**Numerical results for crystals that contain aluminium: band gaps**

The following table holds the band gaps of 7 crystals that contain aluminium. The values come from calculations in VASP 6.6.1 with revTPSS. Structural relaxation was done in advance, with PBEsol. Unlike the other columns, the mean atomic mass comes directly from the formula.

| crystal | structure | band gap (eV) | mean atomic mass (u) |
|---|---|---|---|
| ScAlO3 | R3c | 4.98 | 23.99 |
| AlIn2N3 | Imm2 | 0.46 | 49.77 |
| Na3AlP2 | Ibam | 1.61 | 26.32 |
| YScAlN3 | I4mm | 0.33 | 33.81 |
| AlCoIr2 | P3m1 | 0.00 | 117.59 |
| Al3Ir | R-3m | 0.00 | 68.29 |
| AlInBi2 | R3m | 0.00 | 139.94 |

Crystals with a higher mean atomic mass tend to have a smaller band gap. AlIn2N3 and YScAlN3 depart from this tendency. The mean atomic mass of AlIn2N3 is higher (49.77 u against 33.81 u), but its band gap is larger (0.46 eV against 0.33 eV).